A comparison of densities for crystals that contain bromine

Using PBE in VASP 6.6.1, the densities were calculated for 10 crystals that contain bromine, and these values make up the table below. While the other values come from the calculations, the mean atomic mass is fixed by the formula of each crystal.

```
crystal           structure  density (g/cm³)  mean atomic mass (u)
Li3Br                    Pm            1.465                 25.18
CaAlBrCl3            P4/mmm            1.820                 42.22
SbSeBr3                 R3m            2.344                 88.09
Be3Br                    P1            2.881                 26.74
Si3Br2               P4/mbm            3.327                 48.81
ZrBr3                    P1            3.580                 82.73
BaBr                 P4/mmm            5.316                108.62
GeBr              CsCl type            5.371                 76.27
ZnTlBr3    cubic perovskite            5.783                101.89
Bi3Br4               P6/mmm            7.328                135.22
```

In most cases, the crystals with a higher density are also the ones whose mean atomic mass is higher, so the two properties tend to rise together. When Si3Br2 and SbSeBr3 are compared, the tendency is reversed: Si3Br2 has the higher density, 3.327 g/cm³ against 2.344 g/cm³, yet its mean atomic mass is lower, 48.81 u against 88.09 u. Density is the mean atomic mass divided by the volume per atom, so heavier atoms can be offset by a larger volume. This is what happens for SbSeBr3: its volume per atom is 62.41 Å³, compared with 24.36 Å³ for Si3Br2, which makes it the less dense of the two even though its atoms are heavier.